Calculations with PBE+D3 in CP2K supplied the density of states near the Fermi level, density and mean nearest-neighbour distance for the 7 crystals that contain arsenic listed here. Mean atomic masses follow from the chemical formulas and are therefore not computed quantities.

```
crystal	mean atomic mass (u)	DOS within 0.2 eV of the Fermi level (states/eV per atom)	density (g/cm³)	mean nearest-neighbour distance (Å)
Al3As2N (Imm2)	40.80	0.03	3.768	2.10
Ga2AsN (R3m)	57.09	0.13	5.513	2.11
AlGa3As2N2 (Cmm2)	51.75	0.13	5.165	2.12
AlCuAsI (R3m)	73.09	0.38	5.119	2.51
Ca2As (antifluorite)	51.69	0.42	3.071	3.01
AlCuAsBr (R3m)	61.34	0.45	4.714	2.47
Ca4SnAs (I4mm)	58.99	0.92	3.324	3.09
```

Among these crystals, Ca4SnAs has the largest mean nearest-neighbour distance, at 3.09 Å, and Al3As2N the smallest, at 2.10 Å. Crystals with a higher density of states near the Fermi level tend, on the whole, to have a larger mean nearest-neighbour distance as well. The tendency does not hold everywhere. For AlCuAsBr, the density of states near the Fermi level is 0.45 states/eV per atom, above the 0.38 states/eV per atom of AlCuAsI, but the mean nearest-neighbour distance of AlCuAsBr, 2.47 Å, is smaller than that of AlCuAsI, 2.51 Å. Calculations of this kind cannot show whether all of these crystals can actually be made, and some of them exist only on paper.